For 7 point defects in crystals that contain aluminium, we calculated the maximum gap near the Fermi level and defect formation energy with PBEsol, using CP2K 2026.2, and the results are collected in the table below.

```
crystal     crystal structure                                                                     defect  max. gap near the Fermi level (eV)  defect formation energy (eV)
Al4Sb3P                 P-42m  P-on-Al antisite, −1% biaxial strain in the (001) plane, cell of 32 atoms                                 0.3                          1.73
Al2GaSb3                 P3m1                          Ga-on-Al antisite (site 2 of 2), cell of 24 atoms                                 0.4                          0.00
GaAlP2                    R3m                                        Ga-on-Al antisite, cell of 28 atoms                                 1.5                          0.34
GaAl3N4                 P-43m                                                N vacancy, cell of 31 atoms                                 2.5                          5.33
Mg2Al3InO8               R-3m                                        In-on-Al antisite, cell of 28 atoms                                 3.1                          4.89
AlBiO3                    R3c                                               Bi vacancy, cell of 39 atoms                                 3.2                          6.12
LaAlO3                   Cmcm                                 Al vacancy (site 1 of 2), cell of 29 atoms                                 3.8                         11.70
```

The defect formation energy and the maximum gap near the Fermi level largely move together, so a higher defect formation energy mostly comes with a larger maximum gap near the Fermi level. Compare the P-on-Al antisite in Al4Sb3P with the Ga-on-Al antisite in Al2GaSb3. The defect formation energy is higher for the P-on-Al antisite in Al4Sb3P (1.73 eV against 0.00 eV), but the maximum gap near the Fermi level of the P-on-Al antisite in Al4Sb3P is smaller (0.3 eV against 0.4 eV). Of the entries, 3 crystals contain oxygen, and their mean defect formation energy is 7.57 eV, whereas the remaining crystals average 1.85 eV.

The defects are neutral, and their energies refer to atoms exchanged with the pure elements.